The table contains 11 crystals with the zinc-blende structure. For each crystal it shows the volume per atom and density of states near the Fermi level, calculated with LDA in GPAW 26.7.0.

```
crystal  volume per atom (Å³)  DOS within 0.2 eV of the Fermi level (states/eV per atom)
GeSn                     27.6                                                      0.042
PtGe                     20.8                                                      0.418
WC                       12.4                                                      0.468
GaGe                     22.7                                                      0.563
FeN                       9.0                                                      0.632
InGe                     27.4                                                      0.634
InSi                     26.2                                                      0.642
CoN                       9.1                                                      0.692
NiSb                     21.3                                                      0.770
WN                       12.0                                                      0.873
GaTe                     32.9                                                      0.914
```

There is no clear trend linking the volume per atom to the density of states near the Fermi level in this set of crystals. For GeSn and InGe, the volume per atom is 27.6 Å³ and 27.4 Å³, respectively, which is nearly the same. The density of states near the Fermi level is 0.042 states/eV per atom and 0.634 states/eV per atom, which is clearly different.

With LDA, calculated volumes tend to be slightly too small. As a result, the densities come out slightly too high.